**Computed band gap, electron affinity and ionisation energy for a set of films with (001) faces**

This table summarises the band gap, electron affinity and ionisation energy of 10 films with (001) faces. Each value comes from an r2SCAN calculation run in VASP 6.6.1.

```
crystal,crystal structure,film,band gap (eV),electron affinity (eV),ionisation energy (eV)
SiGeO4(001),P-42_1m,11.2 Å,1.6,5.058,6.688
Al2Ga2GeO8(001),C2/m,7.6 Å,2.0,5.019,6.988
BaMoS4(001),I4_1/a,12.2 Å,1.5,4.572,6.050
In2AsP(001),P2_13,11.1 Å,0.8,4.355,5.159
BiS2(001),C2/m,22.0 Å,1.5,3.730,5.197
HfO2(001),Pbca,15.1 Å,3.8,3.676,7.505
MgTiO3(001),C2/m,6.4 Å,3.5,3.571,7.099
Cu2S(001),P4_32_12,10.4 Å,1.3,3.343,4.611
PbF2(001),Pnma,3.8 Å,5.0,1.892,6.928
CsCl(001),rock salt,10.6 Å,5.4,0.712,6.082
```

The band gap and the ionisation energy broadly move together: crystals with a larger band gap mostly show a higher ionisation energy. For CsCl(001) and Al2Ga2GeO8(001) the pattern is reversed: CsCl(001) has the larger band gap (5.4 eV vs 2.0 eV) but the lower ionisation energy (6.082 eV vs 6.988 eV). The highest ionisation energy in the table belongs to HfO2(001), at 7.505 eV, and the lowest to Cu2S(001), at 4.611 eV.